# Computed density of states near the Fermi level and volume per atom: crystals that contain arsenic

In this example we computed the density of states near the Fermi level and volume per atom of 10 crystals that contain arsenic. Every calculation used r2SCAN and was run in VASP 6.6.1.

| crystal | DOS within 0.2 eV of the Fermi level (states/eV per atom) | volume per atom (Å³) |
|---|---|---|
| In3As2N (P3m1) | 0.1 | 23.893 |
| CuAsTe2 (R-3m) | 0.3 | 23.057 |
| SrPd2As2 (I4/mmm) | 0.4 | 19.937 |
| AuSiAs (half-Heusler) | 0.3 | 19.805 |
| Al3InAs4 (P2/m) | 0.2 | 19.468 |
| Nb2GeAs (P6_3/mmc) | 0.5 | 18.088 |
| NbAs (P6_3/mmc) | 0.6 | 17.858 |
| MoAs (NiAs type) | 0.5 | 16.209 |
| Ru2Mo2As3C (P3m1) | 0.9 | 14.201 |
| CoRhAs (P-62m) | 0.6 | 13.890 |

The volume per atom and the density of states near the Fermi level tended to move in opposite directions. Crystals whose volume per atom was larger mostly had a density of states near the Fermi level that was lower. The trend breaks for SrPd2As2 and Al3InAs4. Although the volume per atom of SrPd2As2 is larger (19.937 Å³, compared with 19.468 Å³ for Al3InAs4), the density of states near the Fermi level of SrPd2As2 is higher (0.4 states/eV per atom, compared with 0.2 states/eV per atom). Looking down the density of states near the Fermi level column, we found the largest value for Ru2Mo2As3C (0.9 states/eV per atom) and the smallest for In3As2N (0.1 states/eV per atom).